Table of volume per atom and density for crystals that contain hafnium

The table below lists volume per atom and density for 11 crystals that contain hafnium, calculated with CHGNet 0.3.0 in the chgnet package.

```
crystal    structure  volume per atom (Å³)  density (g/cm³)
ZrHfSi2O8      I-4m2                  11.2              5.6
Zr3HfO8         Pmm2                  11.6              6.9
HfTi2WO8        Cmmm                  11.6              7.0
Hf2VRh        P4/mmm                  17.6             12.0
HfNiSi2       Pmn2_1                  14.3              8.5
ZrHfMo2O8       C222                  14.1              5.8
ZrHfO4          Pmmn                  11.5              8.0
HfTiO4        Pmn2_1                  17.9              4.5
HfMoO5          Amm2                  14.6              5.8
HfO2          Pca2_1                  11.3             10.3
HfCoP           Pnma                  13.7             10.9
```

Across these crystals, volume per atom and density vary without a clear connection. Mean atomic mass divided by volume per atom gives the density. The units u and Å³ require a factor of 1.6605 for g/cm³. A similar volume per atom does not mean a similar density: ZrHfSi2O8 and HfO2 have 11.2 Å³ and 11.3 Å³, but 5.6 g/cm³ and 10.3 g/cm³.